Band gap, phonon-limited resistivity at 300 K and transverse speed of sound for a set of crystals that contain scandium

Using r2SCAN in the unnamed code, I worked out the band gap, phonon-limited resistivity at 300 K and transverse speed of sound for 6 crystals that contain scandium, and these calculated values make up the table below.

```
crystal,structure,band gap (eV),resistivity from phonons at 300 K (μΩ cm),transverse speed of sound (km/s)
ScTe,NiAs type,0.0,45.1,2.594
ScIrSi3,I4mm,0.0,36.0,2.631
ScSe,NiAs type,0.0,35.4,3.245
ScS,NiAs type,0.0,27.5,4.360
ScAs,rock salt,0.0,17.4,3.567
ScHfN2,P4/mmm,0.0,10.3,4.554
```

Of the crystals in the table, ScHfN2 has the highest transverse speed of sound (4.554 km/s) and ScTe has the lowest transverse speed of sound (2.594 km/s). Broadly speaking, the transverse speed of sound falls as the phonon-limited resistivity at 300 K rises, though there are some exceptions. ScS and ScAs are a case where the tendency fails, since ScS has the higher phonon-limited resistivity at 300 K (27.5 μΩ cm compared with 17.4 μΩ cm) but a transverse speed of sound that is higher (4.360 km/s compared with 3.567 km/s).